### Crystals of space group R-3m and their maximum zone-centre phonon frequency without LO shift and formation energy

VASP 6.6.1 was used with PBEsol for all entries. The table holds maximum zone-centre phonon frequency without LO shift and formation energy. It covers 12 crystals of space group R-3m.

```
crystal  max. phonon at Γ, no LO shift (cm⁻¹)  formation energy (eV/atom)
MgZrN2                                  626.9                     -1.5354
Mg6ZnS7                                 397.4                     -1.3504
Zn3CdO4                                 501.4                     -1.2779
Sc3InN4                                 633.5                     -1.5084
PtIr                                    204.8                      0.0842
Ba2NCl                                  359.9                     -1.4440
NaScF4                                  480.5                     -3.5456
PtRh                                    232.0                      0.0014
CdSnS2                                  239.1                     -0.4835
CsYSe2                                  203.1                     -1.7553
K4BrCl3                                 187.6                     -1.9481
Sc3AlN4                                 695.2                     -1.8651
```

Sort the crystals by formation energy. The maximum zone-centre phonon frequency without LO shift then shows no clear order. Consider the crystals that contain scandium. There are 3 of them. On average their formation energy is -2.3064 eV/atom, against -1.0788 eV/atom for the others.